## Table of maximum zone-centre phonon frequency without LO shift, volume per atom, band gap and minimum optical phonon frequency, crystals that contain calcium

The table lists the maximum zone-centre phonon frequency without LO shift, volume per atom, band gap and minimum optical phonon frequency of 17 crystals that contain calcium. All values were calculated with r2SCAN in the unnamed plane-wave code.

```
crystal               structure  max. phonon at Γ, no LO shift (cm⁻¹)  volume per atom (Å³)  band gap (eV)  min. optical phonon at Γ (cm⁻¹)
BaCaTi2O6                 I-42m                                794.16                12.048            2.4                             -138
Ca2In2O5                   C2/c                                763.34                13.689            1.7                             -173
Ca2ZrHfO6                P4/mmm                                836.28                13.753            4.0                             -166
CaZrO3         cubic perovskite                                608.96                13.904            3.9                             -172
CaHf2SnO6                  Amm2                                795.39                14.050            3.7                             -103
CaZr2SnO6                P4/mmm                                792.71                14.075            3.1                             -187
BaCaHf2O6                  Amm2                                795.72                14.178            4.3                              -85
Ca3Ta2O8                   R-3m                                922.99                14.455            4.8                              -86
Ca2ZnN2                  I4/mmm                                688.48                15.948            1.0                              163
CaC2                       C2/m                               1931.31                16.152            2.6                               95
Sr2CaGa3Sn3H3                R3                               1277.13                21.512            0.7                               74
CaCuSb                 P6_3/mmc                                224.88                23.360            0.0                               57
CaSi                       Cmcm                                379.59                23.705            0.0                              150
CaMg2ZnCd2Se6                Cm                                300.82                27.888            2.0                               32
SrCaSi                     Pnma                                245.49                30.284            0.7                               73
Ca3In2                   P4/mbm                                185.59                31.684            0.0                               66
CaI2                       Pnnm                                190.65                41.758            4.0                               31
```

The volume per atom is largest for CaI2 and smallest for BaCaTi2O6. The two values are 41.758 Å³ and 12.048 Å³. In most cases, where the minimum optical phonon frequency is higher, the volume per atom is larger. The trend fails for Ca2ZnN2 against CaI2. Minimum optical phonon frequency: 163 cm⁻¹ and 31 cm⁻¹. Volume per atom: 15.948 Å³ and 41.758 Å³. The volume per atom of Ca2ZnN2 is smaller despite the higher minimum optical phonon frequency. BaCaTi2O6 and CaZr2SnO6 are another exception. BaCaTi2O6 has the higher minimum optical phonon frequency, -138 cm⁻¹ against -187 cm⁻¹. Yet its volume per atom is smaller, 12.048 Å³ against 14.075 Å³. Among the 8 crystals that contain oxygen, the mean volume per atom is 13.769 Å³. Among the others it is 25.810 Å³.

Negative entries in the table are imaginary frequencies. Such a mode shows that the structure is not stable as given. Calculations like these do not tell whether a crystal can actually be made. Several of the crystals here exist only on paper.